For 6 crystals that contain oxygen, the effective electron mass and minimum direct gap were computed with VASP 6.6.1 using SG4. The values are collected in the table below. Geometries were taken from an earlier relaxation with r2SCAN. Strictly speaking, the mean atomic mass is not an outcome of the calculations but a consequence of the composition given by the formula.

```
crystal	structure	mean atomic mass (u)	electron mass (mₑ)	minimum direct gap (eV)
MgTiO3	R3c	24.03	1.9	3.611
Ba2Sr2P2O	I4/mmm	75.41	0.2	0.559
GaIn2Cu3O6	C2/m	48.83	0.5	0.495
HfGeN2O	Cc	59.03	0.7	3.526
AlIn2Cu3O6	C2/m	45.27	0.5	0.793
ScIn2Cu3O6	C2/m	46.77	0.6	1.082
```

The table shows a general tendency for the minimum direct gap to rise with the effective electron mass, even if individual crystals depart from it. A comparison of GaIn2Cu3O6 with Ba2Sr2P2O runs the other way. With 0.5 mₑ against 0.2 mₑ, the effective electron mass of GaIn2Cu3O6 is larger, while its minimum direct gap, 0.495 eV against 0.559 eV, is smaller. Calculations of this kind do not show whether all of these crystals can be made. Some of them exist only on paper.